# Table of density of states near the Fermi level, change in volume per atom and distance to the site's neighbours for point defects in crystals that contain tungsten

Listed here are 17 point defects in crystals that contain tungsten together with their density of states near the Fermi level, change in volume per atom and distance to the site's neighbours, which were obtained from r2SCAN+rVV10 calculations in VASP.

```
crystal     crystal structure                                           defect  DOS within 0.4 eV of the Fermi level (states/eV per atom)  change in volume (%)  mean distance to neighbours (Å)
Hf3WSe8                  Pmm2                       Bi-doped, cell of 24 atoms                                                       0.45                  0.56                            3.164
ZrWTeSe3                P-3m1                                         16.7% In                                                       0.24                 -0.26                            2.757
WMoSi3Ge                 P4mm                       Sn-doped, cell of 24 atoms                                                       0.13                  2.86                            2.740
TaWSe4                  P-6m2                       Sb-doped, cell of 24 atoms                                                       0.44                  4.27                            2.702
Nb2WMoSe8                Pmm2                       Br-doped, cell of 24 atoms                                                       0.28                  0.31                            2.691
W3MoTe5Se3                 Pm                       As-doped, cell of 24 atoms                                                       0.27                 -0.84                            2.561
TaWMo2P4                 Pmm2  25% As, −0.8% biaxial strain in the (001) plane                                                       0.35                  2.07                            2.539
NbW3S8                   Imm2                                         12.5% Cl                                                       0.01                  0.36                            2.489
WSnSe2S2                 P3m1                        V-doped, cell of 24 atoms                                                       0.20                 -0.96                            2.488
WB                   I4_1/amd                                            25% P                                                       0.41                 12.55                            2.442
NbWTe2S2                P-6m2                                            25% P                                                       0.67                 -0.60                            2.437
NbW3Se8                  Pmm2                                          12.5% P                                                       0.43                 -1.49                            2.403
WC                    WC type                       Bi-doped, cell of 36 atoms                                                       0.18                  2.28                            2.381
TaWCN                    Pmm2                                           25% Si                                                       0.13                  6.14                            2.347
Hf2Ti2WC5                 R3m                                            20% B                                                       0.28                  2.12                            2.308
TaWSe2S2                 P3m1                                            25% P                                                       0.23                 -3.33                            2.298
VWCN                      R3m                                            25% O                                                       0.49                  0.81                            2.274
```

Here the density of states near the Fermi level and the change in volume per atom appear to be largely unrelated. Across the table, the density of states near the Fermi level ranges from 0.01 states/eV per atom for NbW3S8 with 12.5% Cl to 0.67 states/eV per atom for NbWTe2S2 with 25% P.